This entry recorded the elastic constant C44, elastic constant C11 and mean nearest-neighbour distance of 7 crystals that contain mercury. All values were calculated at the MACE-MPA-0+D3(BJ) level with MACE 0.3.16.

| crystal | C44 (GPa) | C11 (GPa) | mean nearest-neighbour distance (Å) |
|---|---|---|---|
| Hg4Te3Se (R3m) | 11 | 62.63 | 2.78 |
| CdHgTeSe (P3m1) | 10 | 59.57 | 2.71 |
| MgHgO2 (R-3m) | 5 | 142.44 | 2.03 |
| CdHgSeS (P3m1) | 9 | 63.62 | 2.59 |
| Mg2Hg4Te3Se3 (P3m1) | 11 | 59.93 | 2.69 |
| Cd3Hg2SeS4 (R3m) | 10 | 76.52 | 2.56 |
| HgI2 (P4_2/nmc) | 3 | 18.36 | 2.85 |

For the 3 crystals that contain tellurium, the mean elastic constant C44 came to 11 GPa. The remaining crystals averaged 7 GPa. The elastic constant C44 and the mean nearest-neighbour distance showed no evident connection among these crystals.